For 9 crystals that contain arsenic, the longitudinal speed of sound and minimum optical phonon frequency were calculated with PBE+D3(BJ) in SIESTA 5.4.2 and are given below.

```
crystal     structure  longitudinal speed of sound (km/s)  min. optical phonon at Γ (cm⁻¹)
Al2SbAs          P3m1                               5.155                             53.6
Al2AsP            R3m                               6.677                             86.1
RbLuAsI           R3m                               3.082                             58.6
KSr2AsCl2       P-6m2                               3.858                             50.1
Ga4SbAsP2       P-42m                               5.052                             64.0
KSr2AsBr2       P-6m2                               3.516                             48.7
InBAsP            R3m                               5.358                             70.2
GaInAsN    I2_12_12_1                               4.818                             74.0
Mg2AsCl           R3m                               3.909                             61.3
```

The longitudinal speed of sound ranges from 3.082 km/s for RbLuAsI to 6.677 km/s for Al2AsP. Crystals with a higher minimum optical phonon frequency tend to have a higher longitudinal speed of sound as well. RbLuAsI and KSr2AsCl2 do not follow this: RbLuAsI has the higher minimum optical phonon frequency (58.6 cm⁻¹ against 50.1 cm⁻¹), but its longitudinal speed of sound is lower (3.082 km/s against 3.858 km/s). Crystals that contain phosphorus, 3 in total, average 5.696 km/s in longitudinal speed of sound. The remaining crystals average 4.056 km/s.